## Results for point defects in crystals that contain platinum: distance to the site's neighbours and change in volume per atom

Listed in the table are the distance to the site's neighbours and change in volume per atom of 12 point defects in crystals that contain platinum, computed with EAM using the LAMMPS 22 Jul 2025 code.

```
crystal	crystal structure	defect	mean distance to neighbours (Å)	change in volume (%)
Fe3NiPdPt	Amm2	Co-doped, cell of 36 atoms	2.602	-0.1
Fe6NiPt	Fm-3m	Pd-doped, cell of 32 atoms	2.600	1.3
Co2Pt	CdI2 type	11.1% Cu	2.588	-1.4
FeNiPt2	P4/mmm	25% Co	2.623	0.0
Ni7Pt	C2/m	14.3% Pd	2.562	5.4
Ti2PdPt9	P4/mmm	Ni-doped, cell of 24 atoms	2.750	-1.3
Ni4PdPt2	R3m	25% Al	2.734	5.4
FeNi6Pt	P4/mmm	Pd-doped, cell of 32 atoms	2.547	0.7
Al4CuPt3	R3	Ag-doped, cell of 32 atoms	2.687	1.2
Co3Ni2Pt2	I4/mmm	10% Ag	2.640	0.6
CoCuPt	P3m1	25% Ag	2.659	4.2
Co3Cu3Pt2	P-4m2	12.5% Ag	2.596	1.2
```

There is no obvious tendency connecting distance to the site's neighbours and change in volume per atom in this table, so one cannot be used to guess the other.